# Calculated distance to the site's neighbours and change in volume per atom of point defects in crystals that contain copper

For this exercise I calculated the distance to the site's neighbours and change in volume per atom of 16 point defects in crystals that contain copper with PET-OMat-S, running UPET, and collected the results in the table below.

```
crystal     crystal structure                      defect  mean distance to neighbours (Å)  change in volume (%)
Cu2O                    Pn-3m                      25% Mg                            1.961                 7.476
Cu2As2O7                   C2                      25% Ag                            2.139                 0.865
Cu3N                ReO3 type                    11.1% Si                            2.221                 3.695
CuAgS                    Cmcm                      25% Zn                            2.380                 3.389
CuRh2S4                spinel  Ag-doped, cell of 28 atoms                            2.444                 2.221
CrCuS2                    R3m  Cl-doped, cell of 28 atoms                            2.455                 0.955
Co3Cu                   P-6m2                    8.33% Ni                            2.476                 0.079
CaCuAs               P6_3/mmc  Te-doped, cell of 24 atoms                            2.582                 2.556
Fe2Ni2CuAu                 Pm                      25% Zn                            2.611                −1.803
Al5CuMo2               P4/mmm                       25% V                            2.692                −0.763
Mg2CuAgAs2              P-4m2   P-doped, cell of 24 atoms                            2.719                −1.021
Cu3Sn                P6_3/mmc                    5.56% Pt                            2.766                 0.966
NbCu3S4                 P-43m                      25% Cl                            2.787                 1.660
Mg2CuAgSb2                R3m  Zn-doped, cell of 24 atoms                            2.828                 1.798
GaInCu2Se4                I-4  Pb-doped, cell of 32 atoms                            2.831                 2.762
SmCu4Ag                 F-43m  Pb-doped, cell of 24 atoms                            3.085                 1.828
```

No crystal in the table has a distance to the site's neighbours above that of Pb-doped SmCu4Ag (3.085 Å) or below that of Cu2O with 25% Mg (1.961 Å). Sorting the table by distance to the site's neighbours does not bring the change in volume per atom values into any recognizable order. Te-doped CaCuAs and Fe2Ni2CuAu with 25% Zn have nearly the same distance to the site's neighbours (2.582 Å and 2.611 Å) but clearly different changes in volume per atom (2.556 % and −1.803 %). The 4 crystals that contain silver have a mean distance to the site's neighbours of 2.753 Å. For the others the mean is 2.497 Å.